Table of bulk modulus, maximum zone-centre phonon frequency without LO shift and density for 11 crystals that contain cobalt. The calculations were done in the unnamed code with PBEsol.

| crystal | structure | bulk modulus (GPa) | max. phonon at Γ, no LO shift (cm⁻¹) | density (g/cm³) |
|---|---|---|---|---|
| In3Co | P6_3/mmc | 50.07 | 227.38 | 7.28 |
| FeCo3Ge | Cmcm | 219.64 | 300.42 | 9.16 |
| Al2CoAg | P4/mmm | 136.73 | 352.49 | 6.73 |
| HfCo4Ge6 | I-42m | 157.46 | 339.91 | 8.88 |
| SrY2CoO5 | Immm | 145.90 | 846.62 | 5.83 |
| TaCo5 | C2/m | 240.49 | 267.73 | 11.63 |
| Fe2CoSn | F-43m | 186.02 | 250.65 | 9.41 |
| CoCuGe2 | Pmn2_1 | 141.41 | 270.55 | 8.25 |
| TiCoN2 | P3m1 | 263.87 | 637.71 | 5.87 |
| Al3CoAg | P3m1 | 125.48 | 372.91 | 5.44 |
| Ta2CoRu | P4/mmm | 226.41 | 167.04 | 14.71 |

On the whole, crystals with a higher density have a lower maximum zone-centre phonon frequency without LO shift, though not every pair follows this. Not every pair follows it. For FeCo3Ge the density is 9.16 g/cm³ and for In3Co it is 7.28 g/cm³, but the maximum zone-centre phonon frequency without LO shift of FeCo3Ge (300.42 cm⁻¹) is higher than that of In3Co (227.38 cm⁻¹). Of all crystals in the table, Ta2CoRu has the highest density (14.71 g/cm³) and Al3CoAg the lowest density (5.44 g/cm³).